## Maximum atomic spin moment, maximum gap near the Fermi level and distance to the site's neighbours across point defects in crystals that contain oxygen

Below are PBEsol values of maximum atomic spin moment, maximum gap near the Fermi level and distance to the site's neighbours for 10 point defects in crystals that contain oxygen, obtained with the unnamed code.

<table>
<tr><th>crystal</th><th>crystal structure</th><th>defect</th><th>max. spin moment of an atom (μB)</th><th>max. gap near the Fermi level (eV)</th><th>mean distance to neighbours (Å)</th></tr>
<tr><td>GdTaO4</td><td>C2/c</td><td>N-doped, cell of 24 atoms</td><td>6.87</td><td>2.322</td><td>1.9287</td></tr>
<tr><td>CuScO2</td><td>P6_3/mmc</td><td>P-doped, cell of 32 atoms</td><td>0.21</td><td>1.611</td><td>1.9725</td></tr>
<tr><td>BaZrO3</td><td>cubic perovskite</td><td>Fe-doped, cell of 40 atoms</td><td>3.13</td><td>1.065</td><td>1.9990</td></tr>
<tr><td>GaCuW2O8</td><td>P2</td><td>3.12% N</td><td>0.25</td><td>0.760</td><td>1.9121</td></tr>
<tr><td>LiNbO3</td><td>R3c</td><td>7.14% Te</td><td>0.14</td><td>2.098</td><td>2.0448</td></tr>
<tr><td>Sc2AlInO6</td><td>R3</td><td>Sn-doped, cell of 40 atoms</td><td>0.13</td><td>2.635</td><td>2.2223</td></tr>
<tr><td>Na2SO4</td><td>Fddd</td><td>F-doped, cell of 28 atoms</td><td>0.16</td><td>2.931</td><td>2.1728</td></tr>
<tr><td>Li2AlGaO4</td><td>C222_1</td><td>12.5% Ti</td><td>0.40</td><td>3.846</td><td>1.8764</td></tr>
<tr><td>HfO2</td><td>Pca2_1</td><td>25% Y</td><td>0.25</td><td>4.251</td><td>2.2844</td></tr>
<tr><td>PbTiO3</td><td>P2_1/m</td><td>Bi-doped, cell of 30 atoms</td><td>0.12</td><td>2.375</td><td>2.3846</td></tr>
</table>

- A larger maximum atomic spin moment tends to go with a smaller distance to the site's neighbours.
- One departure: HfO2 with 25% Y exceeds LiNbO3 with 7.14% Te in maximum atomic spin moment (0.25 μB against 0.14 μB), while its distance to the site's neighbours of 2.2844 Å is larger than the 2.0448 Å of LiNbO3 with 7.14% Te.
- Bi-doped PbTiO3 has the largest distance to the site's neighbours (2.3846 Å), Li2AlGaO4 with 12.5% Ti the smallest (1.8764 Å).